## Crystals that contain silicon: minimum direct gaps

We calculated the minimum direct gaps of 17 crystals that contain silicon. The method was TASK. The calculations ran in GPAW. Structure relaxation was done separately, with PBEsol. Unlike the other values, the mean atomic mass is fixed by the formula.

\begin{tabular}{lrr}
\hline
crystal & minimum direct gap (eV) & mean atomic mass (u) \\
\hline
SiO2 (I4\_1/amd) & 9.34 & 20.03 \\
SiO2 (fluorite) & 3.76 & 20.03 \\
Si3N4 (I-43d) & 5.88 & 20.04 \\
Si3N4 (Fd-3m) & 4.88 & 20.04 \\
Si5GeN8 (I-4) & 5.14 & 23.22 \\
ZrSi5N8 (I-4) & 4.65 & 24.55 \\
SiGeO4 (Cmmm) & 4.76 & 27.45 \\
Si3Ge3N8 (C2) & 4.35 & 29.59 \\
ZrSiO4 (Cmmm) & 2.74 & 30.55 \\
HfSi5N8 (I-4) & 4.88 & 30.78 \\
SiGeSn2O8 (Pmmm) & 2.57 & 38.84 \\
Fe2Si3 (P-4c2) & 0.41 & 39.19 \\
Si7Sn (R3) & 0.23 & 39.41 \\
HfSiO4 (Cmmm) & 3.35 & 45.10 \\
HfSi2PbO8 (I-4m2) & 2.36 & 47.49 \\
SiSn (P6\_3/mmc) & 0.94 & 73.40 \\
ZrPtSi (half-Heusler) & 2.48 & 104.80 \\
\hline
\end{tabular}

The mean atomic mass and the minimum direct gap tend to move in opposite directions. There may be exceptions. Compare HfSi5N8 with SiO2 (fluorite). HfSi5N8 has a mean atomic mass of 30.78 u, SiO2 (fluorite) one of 20.03 u. Still, HfSi5N8 has a larger minimum direct gap, with 4.88 eV against 3.76 eV. The mean minimum direct gap is 1.25 eV for the 3 crystals that contain tin. It is 4.21 eV for the others.